Films with (10-10) faces and their electron affinity, minimum direct gap and ionisation energy

Using SIESTA at the LDA level, we obtain the electron affinity, minimum direct gap and ionisation energy for 9 films with (10-10) faces. The table below summarizes them.

```json
[
  {"crystal": "AlP(10-10)", "crystal structure": "wurtzite", "film": "6.7 Å", "electron affinity (eV)": 4.0, "minimum direct gap (eV)": 2.06, "ionisation energy (eV)": 5.7},
  {"crystal": "ZnO(10-10)", "crystal structure": "wurtzite", "film": "8.4 Å", "electron affinity (eV)": 4.9, "minimum direct gap (eV)": 1.24, "ionisation energy (eV)": 6.2},
  {"crystal": "InP(10-10)", "crystal structure": "wurtzite", "film": "3.6 Å", "electron affinity (eV)": 3.5, "minimum direct gap (eV)": 1.90, "ionisation energy (eV)": 5.4},
  {"crystal": "ZnSe(10-10)", "crystal structure": "–", "film": "10 Å, Se at the surface", "electron affinity (eV)": 4.3, "minimum direct gap (eV)": 1.81, "ionisation energy (eV)": 6.1},
  {"crystal": "CaMgS2(10-10)", "crystal structure": "R-3m", "film": "6.7 Å", "electron affinity (eV)": 3.3, "minimum direct gap (eV)": 1.75, "ionisation energy (eV)": 5.0},
  {"crystal": "MgZnSe2(10-10)", "crystal structure": "P6_3mc", "film": "7.2 Å", "electron affinity (eV)": 4.1, "minimum direct gap (eV)": 2.08, "ionisation energy (eV)": 6.1},
  {"crystal": "GeSn(10-10)", "crystal structure": "wurtzite", "film": "3.7 Å, H-capped", "electron affinity (eV)": 3.4, "minimum direct gap (eV)": 1.48, "ionisation energy (eV)": 4.9},
  {"crystal": "Zn3TeSe2(10-10)", "crystal structure": "–", "film": "10 Å, Te at the surface", "electron affinity (eV)": 4.0, "minimum direct gap (eV)": 1.21, "ionisation energy (eV)": 5.2},
  {"crystal": "Al2S3(10-10)", "crystal structure": "R-3c", "film": "7.0 Å", "electron affinity (eV)": 4.1, "minimum direct gap (eV)": 2.12, "ionisation energy (eV)": 6.1}
]
```

For the ionisation energy, ZnO(10-10) marks the upper end of the table at 6.2 eV, and GeSn(10-10) marks the lower end at 4.9 eV. On the whole, the ionisation energy grows with the electron affinity, although the trend admits exceptions. One exception concerns GeSn(10-10) and CaMgS2(10-10): GeSn(10-10) has the larger electron affinity, 3.4 eV compared with 3.3 eV, but its ionisation energy, 4.9 eV, is lower than the 5.0 eV of CaMgS2(10-10).